For 9 crystals that contain aluminium we now have volume per atom, bulk modulus and shear modulus, calculated at the PBE level in VASP. They are all in the table.

```
crystal,structure,volume per atom (Å³),bulk modulus (GPa),shear modulus (GPa)
Al3BiSbP,P3m1,27.757,51.77,27
Al2InAs3,P3m1,25.440,60.35,34
AlGa,R-3m,17.464,60.84,11
Al4SbAs3,P-43m,25.138,61.74,36
AlGa2As2P,Imm2,22.686,68.24,43
BaScAlB2O7,R3,16.514,77.24,22
YAlGaN3,Cm,13.082,154.85,67
YAlIn2N4,Cmmm,12.294,171.90,90
Y2ScAlN4,I4/mmm,12.741,172.82,127
```

The volume per atom of Al3BiSbP is largest in the table at 27.757 Å³, while that of YAlIn2N4 is smallest at 12.294 Å³. On the whole, crystals with a higher bulk modulus have a smaller volume per atom, though not every pair follows this. Al4SbAs3 and AlGa don't fit this. The bulk modulus of Al4SbAs3 is higher (61.74 GPa vs. 60.84 GPa), but its volume per atom of 25.138 Å³ is larger than the 17.464 Å³ of AlGa. Splitting the table: the 3 crystals that contain yttrium average 12.706 Å³ in volume per atom, the rest 22.500 Å³. AlGa and Al4SbAs3 have nearly the same bulk modulus (60.84 GPa and 61.74 GPa) but clearly different volumes per atom: 17.464 Å³ and 25.138 Å³.